**Effective electron mass, minimum direct gap and effective hole mass for a set of crystals that contain indium**

The effective electron mass, minimum direct gap and effective hole mass listed here for 7 crystals that contain indium are calculated values. We obtained them with PBE in CP2K. All crystal structures were first relaxed with LDA, and the calculations were then done on those structures. The column with the mean atomic mass was not calculated. It is simply worked out from the chemical formula.

<table>
<tr><th>crystal</th><th>structure</th><th>mean atomic mass (u)</th><th>electron mass (mₑ)</th><th>minimum direct gap (eV)</th><th>hole mass (mₑ)</th></tr>
<tr><td>GaIn2AsP2</td><td>Imm2</td><td>72.7</td><td>0.1</td><td>0.70</td><td>0.12</td></tr>
<tr><td>In2BAsP2</td><td>Imm2</td><td>62.9</td><td>0.3</td><td>0.73</td><td>0.13</td></tr>
<tr><td>Sc3In2N5</td><td>Immm</td><td>43.5</td><td>0.3</td><td>1.07</td><td>0.52</td></tr>
<tr><td>YSc2In2N5</td><td>R3m</td><td>47.8</td><td>0.4</td><td>1.09</td><td>0.41</td></tr>
<tr><td>Al2Ga3InN6</td><td>Cm</td><td>38.5</td><td>0.2</td><td>2.05</td><td>0.63</td></tr>
<tr><td>Cs2In2Br3F3</td><td>R3m</td><td>79.2</td><td>0.6</td><td>2.84</td><td>1.26</td></tr>
<tr><td>AlInO3</td><td>P6_3/mmc</td><td>38.0</td><td>0.3</td><td>2.87</td><td>1.45</td></tr>
</table>

The minimum direct gap ranges from 0.70 eV for GaIn2AsP2 to 2.87 eV for AlInO3. Across the table, a larger minimum direct gap tends to go with a larger effective hole mass. YSc2In2N5 and Sc3In2N5 are an example where the tendency fails: the minimum direct gap of YSc2In2N5 is larger (1.09 eV against 1.07 eV), and still its effective hole mass, 0.41 mₑ, is smaller than the 0.52 mₑ found for Sc3In2N5.

Calculations of this kind do not tell us whether all of these crystals can actually be made. Some of them exist only on paper.